We computed formation energy and mean nearest-neighbour distance with SevenNet-0 in SevenNet for 18 crystals that contain zirconium, and the table gives the results.

\begin{tabular}{lrrr}
\hline
crystal & structure & formation energy (eV/atom) & mean nearest-neighbour distance (Å) \\
\hline
Zr4CN2 & I4/mmm & -1.282 & 2.29 \\
ZrRu2 & P6\_3/mmc & -0.372 & 2.71 \\
Zr2CS & P6\_3/mmc & -1.353 & 2.43 \\
ZrAs & R3m & -1.101 & 2.73 \\
ZrNi & CsCl type & -0.338 & 2.78 \\
CaZr2PbO6 & P4mm & -2.809 & 2.13 \\
BaZr3O6 & P4/mmm & -2.763 & 2.24 \\
ZrHfTiMoSi8 & P2 & -0.563 & 2.57 \\
SrZrHfPbO6 & I-4 & -2.939 & 2.20 \\
SrZrHfPbO6 & R3m & -2.925 & 2.16 \\
ZrHf3S8 & P-4m2 & -1.390 & 2.56 \\
ZrHfS4 & P-4m2 & -1.391 & 2.57 \\
ZrSiGe2O6 & Pmm2 & -2.056 & 1.86 \\
ZrTiPb2O6 & P4mm & -2.410 & 2.05 \\
BaSrZrTiO6 & Pmmm & -3.186 & 2.19 \\
ZrHfTi6N8 & Amm2 & -1.767 & 2.14 \\
Zr3HfSi4 & Pm & -0.914 & 2.60 \\
Sr3ZrHf2O9 & P4/mmm & -3.339 & 2.24 \\
\hline
\end{tabular}

- The formation energy runs from −3.339 eV/atom for Sr3ZrHf2O9 up to −0.338 eV/atom for ZrNi.
- The formation energy and the mean nearest-neighbour distance tend to go up together: where the formation energy is higher, the mean nearest-neighbour distance is mostly larger as well.
- The tendency does not hold for ZrSiGe2O6 and Sr3ZrHf2O9. The formation energy is −2.056 eV/atom for ZrSiGe2O6 and −3.339 eV/atom for Sr3ZrHf2O9, while the mean nearest-neighbour distance is 1.86 Å and 2.24 Å respectively, so the mean nearest-neighbour distance of ZrSiGe2O6 is smaller.
- Likewise, when we compare ZrTiPb2O6 with SrZrHfPbO6 (I-4), we see a higher formation energy for ZrTiPb2O6 (−2.410 eV/atom vs. −2.939 eV/atom) together with a smaller mean nearest-neighbour distance (2.05 Å vs. 2.20 Å).
- Averaged over the 8 crystals that contain oxygen, the formation energy is −2.803 eV/atom, compared with −1.047 eV/atom for the rest.

These calculations say nothing about whether every crystal here can actually be made. Some are known only on paper.